Computed values of band gap, bulk modulus, density and longitudinal speed of sound for crystals of three elements

This table gives calculated values of the band gap, bulk modulus, density and longitudinal speed of sound for 15 crystals of three elements, with every calculation done in Quantum ESPRESSO at the PBEsol level.

| crystal | structure | band gap (eV) | bulk modulus (GPa) | density (g/cm³) | longitudinal speed of sound (km/s) |
|---|---|---|---|---|---|
| VWSi4 | P4/mmm | 0.00 | 209.2 | 7.431 | 7.732 |
| Y2HfB6 | R-3m | 0.00 | 200.1 | 7.017 | 8.055 |
| TiPN3 | Amm2 | 0.53 | 184.1 | 3.151 | 9.124 |
| Al3Ni4Sn | Im-3m | 0.00 | 166.8 | 7.133 | 5.980 |
| SrZrN2 | R-3m | 0.18 | 163.6 | 6.032 | 7.280 |
| Ti2AlCu | P4/mmm | 0.00 | 131.2 | 5.289 | 6.425 |
| SrRh2P2 | I4/mmm | 0.00 | 95.1 | 6.619 | 4.793 |
| Al4AsP3 | P-43m | 1.15 | 83.0 | 2.725 | 7.224 |
| Al4Bi3As | P-4m2 | 0.00 | 48.2 | 5.702 | 3.773 |
| Cu3AgI4 | P-43m | 1.06 | 44.8 | 6.010 | 3.203 |
| NaLiH2 | P4/mmm | 3.50 | 29.0 | 1.192 | 7.395 |
| Na4ICl3 | Pm-3m | 4.40 | 22.0 | 2.667 | 3.804 |
| KGeI3 | cubic perovskite | 0.26 | 21.1 | 4.115 | 2.966 |
| Rb3AgBr4 | Pm-3m | 1.41 | 18.1 | 4.021 | 2.658 |
| K3NaH4 | Pm-3m | 2.04 | 16.8 | 1.501 | 4.726 |

Of all the crystals in the table, VWSi4 has the highest bulk modulus at 209.2 GPa, while K3NaH4 has the lowest bulk modulus at 16.8 GPa. Crystals with a higher bulk modulus tend to have a higher longitudinal speed of sound as well, although this is a general tendency and not a strict rule. When Al3Ni4Sn and NaLiH2 are compared, the tendency is reversed: Al3Ni4Sn has the higher bulk modulus, 166.8 GPa against 29.0 GPa, yet its longitudinal speed of sound is lower, 5.980 km/s against 7.395 km/s. It is known that PBEsol tends to give band gaps that are smaller than those measured.